Computed energy above the bulk, minimum direct gap and electron affinity for sheets that contain sulfur

Using GPAW 26.7.0, r2SCAN+D3(BJ) calculations were carried out for 14 sheets that contain sulfur. The table holds their calculated energy above the bulk, minimum direct gap and electron affinity.

| crystal | form | energy above the bulk (J/m²) | minimum direct gap (eV) | electron affinity (eV) |
|---|---|---|---|---|
| Cu2WS4 | 2 layers | 0.37 | 2.10 | 4.16 |
| Pd3P2S8 | 2 layers | 0.42 | 2.00 | 4.72 |
| GeSnS4 | 2 layers | 0.29 | 1.90 | 4.50 |
| W3MoS8 | single layer | 0.45 | 1.89 | 4.11 |
| WMoS4 | single layer | 0.44 | 1.85 | 4.22 |
| Sb2S3 | single layer | 0.46 | 1.73 | 4.05 |
| Hf2Sn2Se5S3 | single layer | 0.31 | 1.64 | 5.13 |
| HfPt2S6 | 2 layers | 0.33 | 1.61 | 4.82 |
| GeSn3S8 | single layer | 0.28 | 1.57 | 5.43 |
| In2S3 | 2 layers | 0.30 | 1.53 | 5.84 |
| Hf2SeS3 | 3 layers | 0.33 | 1.25 | 5.13 |
| TiZnAs2S8 | 2 layers | 0.30 | 0.61 | 5.56 |
| HfTeS | single layer | 0.28 | 0.56 | 4.84 |
| TiS3 | 3 layers | 0.42 | 0.51 | 5.07 |

In general, the electron affinity was smaller where the minimum direct gap was larger. Against this, Pd3P2S8 had a larger minimum direct gap than Sb2S3 (2.00 eV and 1.73 eV), while its electron affinity was larger (4.72 eV and 4.05 eV).

The electron affinity was largest for In2S3, with 5.84 eV, and smallest for Sb2S3, with 4.05 eV. Averaged over the 3 crystals that contain tungsten, the electron affinity was 4.16 eV, against 5.01 eV for the rest.